The table covers 14 films that contain nickel. Each row gives mean nearest-neighbour distance and surface energy as calculated with SevenNet-l3i5, using SevenNet 0.13.0.

| crystal | crystal structure | film | mean nearest-neighbour distance (Å) | surface energy (J/m²) |
|---|---|---|---|---|
| NiSi(001) | Pnma | 11.3 Å | 2.288 | 1.69 |
| CoNi2Si6(100) | I4/mmm | 7.6 Å | 2.319 | 1.27 |
| NiCu2(110) | fluorite | 5.6 Å | 2.344 | 1.22 |
| NiGe(100) | Pnma | 5.3 Å | 2.346 | 1.14 |
| NiCu(11-20) | WC type | 7.4 Å | 2.439 | 1.92 |
| Ni2HgSi(110) | P4/mmm | 4.0 Å | 2.445 | 0.79 |
| TiNiGe(001) | Pnma | 14.1 Å | 2.447 | 1.84 |
| Ni3Te2(010) | P2_1/m | 7.5 Å | 2.448 | 0.53 |
| Al3NiRu(100) | I4mm | 10.7 Å | 2.470 | 2.05 |
| AlNi3(111) | Cu3Au type | 8.1 Å | 2.480 | 1.95 |
| Ni3Ru(001) | Pmmn | 8.6 Å | 2.482 | 2.38 |
| MnNiSb(110) | half-Heusler | 8.3 Å | 2.546 | 1.21 |
| NiPdTe4(010) | C2/m | 6.0 Å | 2.549 | 0.38 |
| NiRu(101) | P4/mmm | 12.7 Å | 2.550 | 1.89 |

Between the surface energy and the mean nearest-neighbour distance, this table shows no clear relation. The mean nearest-neighbour distance ranges from 2.288 Å for NiSi(001) up to 2.550 Å for NiRu(101).